Crystals that contain tungsten: density, mean nearest-neighbour distance and formation energy

We report calculated density, mean nearest-neighbour distance and formation energy for 8 crystals that contain tungsten. Calculations used PBE+D3(BJ) in the unnamed code. Unlike the other columns, the mean atomic mass follows from the chemical formula rather than from calculation.

```
crystal,structure,density (g/cm³),mean nearest-neighbour distance (Å),formation energy (eV/atom),mean atomic mass (u)
W3MoTe7Se,Pm,9.29,2.72,-0.15,134.97
W3MoTe4S4,Pm,8.26,2.52,-0.46,107.18
W4Se7S,Pm,9.34,2.50,-0.61,110.02
ZrWS4,P-3m1,5.76,2.48,-1.13,67.22
TiVW2Te3S5,Cm,7.11,2.46,-0.72,84.13
W4MoSn3S16,P-6m2,6.14,2.45,-0.55,70.85
NbWS4,P-3m1,6.22,2.44,-1.05,67.50
TiWO4,P-6m2,7.18,2.02,-2.18,49.28
```

The data show a general trend of mean atomic mass rising with formation energy. W3MoTe4S4 deviates from this trend: its formation energy (-0.46 eV/atom) exceeds that of W4Se7S (-0.61 eV/atom), yet its mean atomic mass (107.18 u) is lower than that of W4Se7S (110.02 u). The highest formation energy is found for W3MoTe7Se, the lowest formation energy for TiWO4. For the subset of 3 crystals that contain molybdenum, the mean formation energy is -0.39 eV/atom. For the remaining crystals it is -1.14 eV/atom.